### Volume per atom and density of states near the Fermi level of selected crystals of space group P3m1

The following table summarizes calculated volume per atom and density of states near the Fermi level for 13 crystals of space group P3m1. The calculations employed PBEsol as implemented in VASP. The mean atomic mass listed in the table is derived from the composition rather than from the calculations.

```
crystal      mean atomic mass (u)  volume per atom (Å³)  DOS within 0.2 eV of the Fermi level (states/eV per atom)
Au3Bi2Sb                    188.4                 26.85                                                      0.573
Hg2BiI                      184.3                 33.70                                                      0.435
GaInBi2                     150.6                 34.76                                                      0.097
Ni2Ir3RuSi3                  97.7                 14.07                                                      0.677
HfNbMo2C2                    81.2                 13.40                                                      0.446
SiSn3C2                      68.0                 18.33                                                      0.299
AlCuAg                       66.1                 14.55                                                      0.304
Ga3SbPN                      62.7                 19.57                                                      0.200
CoCu                         61.2                 10.85                                                      0.599
Mn2FeSe2S                    59.3                 15.75                                                      0.630
Fe3Co5                       57.8                 10.24                                                      1.244
Ni2PBr                       57.1                 17.11                                                      0.988
TiV2MoN4                     37.7                  9.03                                                      0.508
```

In general, the volume per atom is larger where the mean atomic mass is higher, although the relation is not strict. This tendency is not without exceptions. Although Ni2Ir3RuSi3 has the higher mean atomic mass (97.7 u against 62.7 u for Ga3SbPN), its volume per atom of 14.07 Å³ is smaller than that of Ga3SbPN, 19.57 Å³. Likewise, HfNbMo2C2 does not follow the trend when compared with Ni2PBr: its mean atomic mass is higher (81.2 u against 57.1 u), whereas its volume per atom, at 13.40 Å³, is smaller than the 17.11 Å³ of Ni2PBr. Crystals that contain bismuth, 3 in number, show a mean volume per atom of 31.77 Å³, whereas the others show a mean of 14.29 Å³. Of all entries, GaInBi2 shows the largest volume per atom, 34.76 Å³, whereas the volume per atom of TiV2MoN4, 9.03 Å³, is the smallest.